The table lists the maximum shift of a host atom and maximum gap near the Fermi level of 9 oxygen interstitials, all calculated with PBE in Quantum ESPRESSO.

```
crystal  crystal structure                                                                   defect  max. shift of a host atom (Å)  max. gap near the Fermi level (eV)
Si                I4_1/amd  O interstitial, +1% biaxial strain in the (001) plane, cell of 33 atoms                           0.41                                 0.5
CsF              rock salt                                         O interstitial, cell of 33 atoms                           0.74                                 3.2
TiSiO4                Cmmm                                         O interstitial, cell of 25 atoms                           0.70                                 1.6
Al3InN4               P3m1                                         O interstitial, cell of 33 atoms                           0.63                                 1.4
PbS              rock salt                                         O interstitial, cell of 33 atoms                           0.54                                 0.4
Bi2SeO2             I4/mmm                                         O interstitial, cell of 26 atoms                           0.64                                 0.4
Sc4InN5               R-3m                                         O interstitial, cell of 31 atoms                           0.66                                 0.9
CaAlF5                C2/c                                         O interstitial, cell of 29 atoms                           1.32                                 3.3
Ga4GeO8               C2/m                                         O interstitial, cell of 27 atoms                           0.93                                 1.5
```

In most cases, a larger maximum shift of a host atom went with a larger maximum gap near the Fermi level. One counterexample was the O interstitial in Bi2SeO2, whose maximum shift of a host atom of 0.64 Å was larger than that of the O interstitial in Si, at 0.41 Å. Its maximum gap near the Fermi level, 0.4 eV, was nevertheless smaller than the 0.5 eV found for the O interstitial in Si.